Below are calculated values of the density of states near the Fermi level, degree of spin polarisation near the Fermi level and net spin moment per atom for 7 crystals that contain aluminium. The method throughout was revPBE, run in FLEUR MaX-R8.1. The geometries used here come from an earlier relaxation with PBE. Unlike the other columns, the mean atomic mass is not a computed quantity but follows from the formula.

| crystal | DOS within 0.2 eV of the Fermi level (states/eV per atom) | degree of spin polarisation (%) | net moment per atom (μB) | mean atomic mass (u) |
|---|---|---|---|---|
| AlCo2Ni (I4/mmm) | 1.196 | 71 | 0.76 | 51 |
| Mn3Zn2Al (P4/mmm) | 0.708 | 48 | 1.40 | 54 |
| MnAlNi (P6_3/mmc) | 0.646 | 43 | 1.08 | 47 |
| Mn4AlGaB4 (C2/m) | 0.525 | 38 | 0.17 | 36 |
| MnAlNi6 (P4/mmm) | 0.849 | 26 | 0.67 | 54 |
| Al4CoNi2Ru (R-3m) | 0.451 | 13 | 0.15 | 48 |
| MnAlRu6 (P4/mmm) | 1.167 | 7 | 0.09 | 86 |

On the whole, crystals with a higher degree of spin polarisation near the Fermi level also have a larger net spin moment per atom. The tendency is not without exceptions. AlCo2Ni goes against this: its degree of spin polarisation near the Fermi level is higher than that of Mn3Zn2Al (71 % against 48 %), yet its net spin moment per atom is smaller (0.76 μB against 1.40 μB).